## Calculated density and mean nearest-neighbour distance of crystals that contain oxygen

Using UPET, PET-OMat-S+D3(BJ) calculations were carried out for 14 crystals that contain oxygen. The table holds their calculated density and mean nearest-neighbour distance. Unlike the other columns, the mean atomic mass came from the formula rather than from the calculations. Whether every crystal listed here can be synthesised was not established by the calculations. Some are known only as hypothetical structures.

```json
[
  {"crystal": "TiGeO4 (P2_1)", "density (g/cm³)": 3.1, "mean nearest-neighbour distance (Å)": 1.78, "mean atomic mass (u)": 31},
  {"crystal": "Cd2As2O7 (C2/m)", "density (g/cm³)": 5.2, "mean nearest-neighbour distance (Å)": 1.81, "mean atomic mass (u)": 44},
  {"crystal": "Zr2HfSiO8 (C2/m)", "density (g/cm³)": 6.3, "mean nearest-neighbour distance (Å)": 1.92, "mean atomic mass (u)": 43},
  {"crystal": "Co3O4 (Fd-3m)", "density (g/cm³)": 6.0, "mean nearest-neighbour distance (Å)": 1.92, "mean atomic mass (u)": 34},
  {"crystal": "AlInO3 (P6_3/mmc)", "density (g/cm³)": 5.7, "mean nearest-neighbour distance (Å)": 1.95, "mean atomic mass (u)": 38},
  {"crystal": "WMoO4 (Cm)", "density (g/cm³)": 8.2, "mean nearest-neighbour distance (Å)": 2.05, "mean atomic mass (u)": 57},
  {"crystal": "ZnCdO2 (Cm)", "density (g/cm³)": 6.1, "mean nearest-neighbour distance (Å)": 2.06, "mean atomic mass (u)": 52},
  {"crystal": "MgSnO2 (P4mm)", "density (g/cm³)": 4.4, "mean nearest-neighbour distance (Å)": 2.06, "mean atomic mass (u)": 44},
  {"crystal": "HfO2 (P2_1/c)", "density (g/cm³)": 10.1, "mean nearest-neighbour distance (Å)": 2.07, "mean atomic mass (u)": 70},
  {"crystal": "HfO2 (rutile)", "density (g/cm³)": 9.3, "mean nearest-neighbour distance (Å)": 2.09, "mean atomic mass (u)": 70},
  {"crystal": "MgZnBi4O12 (Pm)", "density (g/cm³)": 7.6, "mean nearest-neighbour distance (Å)": 2.11, "mean atomic mass (u)": 62},
  {"crystal": "ZrSO (P2_13)", "density (g/cm³)": 5.0, "mean nearest-neighbour distance (Å)": 2.25, "mean atomic mass (u)": 46},
  {"crystal": "BaPbO3 (Imma)", "density (g/cm³)": 8.1, "mean nearest-neighbour distance (Å)": 2.29, "mean atomic mass (u)": 79},
  {"crystal": "Sb2IBrO2 (P4mm)", "density (g/cm³)": 6.3, "mean nearest-neighbour distance (Å)": 2.58, "mean atomic mass (u)": 80}
]
```

Across the table, the mean nearest-neighbour distance ranged from 1.78 Å for TiGeO4 to 2.58 Å for Sb2IBrO2. Crystals with a higher mean atomic mass mostly had a larger mean nearest-neighbour distance as well. HfO2 (P2_1/c) and ZrSO went against this tendency. HfO2 (P2_1/c) had the higher mean atomic mass (70 u against 46 u), yet its mean nearest-neighbour distance (2.07 Å) was smaller than that of ZrSO (2.25 Å).